We calculated the mean nearest-neighbour distance, formation energy and density of 7 crystals of four elements with SevenNet-l3i5, using SevenNet, and collected the results in the table below. Values of the mean atomic mass were taken from the formula of each crystal rather than from the calculations.

```
crystal	structure	mean nearest-neighbour distance (Å)	mean atomic mass (u)	formation energy (eV/atom)	density (g/cm³)
Mg2SiGeO6	C2/m	1.891	24.5	-2.26	4.6
AlGaI6O18	P3	1.846	44.1	-0.74	4.8
AlGaIn3Sb5	Cm	2.745	105.0	-0.13	5.2
In3AsPN	P3m1	2.407	77.4	0.02	5.4
CuAgGeTe3	Cm	2.626	104.5	-0.10	5.8
HfNb3Se5O3	Pmm2	2.241	75.0	-1.39	6.1
GeSnPb3C3	Pmm2	2.317	106.1	1.06	8.5
```

Among these crystals, the formation energy was highest for GeSnPb3C3, with 1.06 eV/atom, and lowest for Mg2SiGeO6, with -2.26 eV/atom. Crystals with a higher formation energy mostly showed a higher mean atomic mass as well. One deviation concerned In3AsPN and AlGaIn3Sb5. Although In3AsPN had the higher formation energy, with 0.02 eV/atom against -0.13 eV/atom, its mean atomic mass (77.4 u) was lower than that of AlGaIn3Sb5 (105.0 u).